The following table contains the mean nearest-neighbour distance and band gap of 10 crystals of space group Fmm2. These values were obtained by calculation with optB88-vdW, run in CP2K.

| crystal | mean nearest-neighbour distance (Å) | band gap (eV) |
|---|---|---|
| Cd3Br3ClF2 | 2.43 | 1.957 |
| SiGe2Sn | 2.50 | 0.000 |
| Cs2PtH3F3 | 2.08 | 2.339 |
| Cs2PtI3F3 | 2.54 | 0.159 |
| Cs2PtCl3F3 | 2.41 | 1.728 |
| BP | 1.85 | 0.192 |
| BN | 1.45 | 3.554 |
| Cd3BrCl3F2 | 2.39 | 2.317 |
| Cs2PtBr3F3 | 2.47 | 1.090 |
| Si3Sn | 2.43 | 0.200 |

Of the crystals in the table, Cs2PtI3F3 had the largest mean nearest-neighbour distance, at 2.54 Å, and BN the smallest, at 1.45 Å. A smaller band gap was usually found in the crystals whose mean nearest-neighbour distance was larger. One exception was Cd3Br3ClF2, whose mean nearest-neighbour distance of 2.43 Å was larger than the 1.85 Å of BP, while its band gap, 1.957 eV, was larger than that of BP, 0.192 eV.